I calculated the heat capacity at 300 K, entropy at 298 K, bulk modulus and band gap of 6 crystals that contain indium with PBEsol in VASP. The results are in the table.

| crystal | structure | isobaric heat capacity at 300 K (J/(K·mol of atoms)) | entropy at 298 K (J/(K·mol of atoms)) | bulk modulus (GPa) | band gap (eV) |
|---|---|---|---|---|---|
| Sc3InC | Pm-3m | 22.05 | 26.20 | 105.5 | 0.00 |
| InSb | wurtzite | 24.24 | 44.73 | 42.8 | 0.00 |
| InAg | P6/mmm | 25.37 | 47.66 | 71.5 | 0.00 |
| AlIn2AsP2 | I-4m2 | 22.51 | 30.89 | 69.0 | 0.85 |
| Al2InP3 | Imm2 | 21.35 | 24.91 | 79.9 | 1.42 |
| AlInF6 | R-3 | 20.31 | 21.88 | 27.0 | 5.20 |

As a tendency, a higher entropy at 298 K goes with a smaller band gap. Compare AlIn2AsP2 with Sc3InC: entropy at 298 K 30.89 J/(K·mol of atoms) against 26.20 J/(K·mol of atoms), band gap 0.85 eV against 0.00 eV. The entropy at 298 K of AlIn2AsP2 is higher, and still its band gap is larger. Band gaps from PBEsol usually fall below the measured values.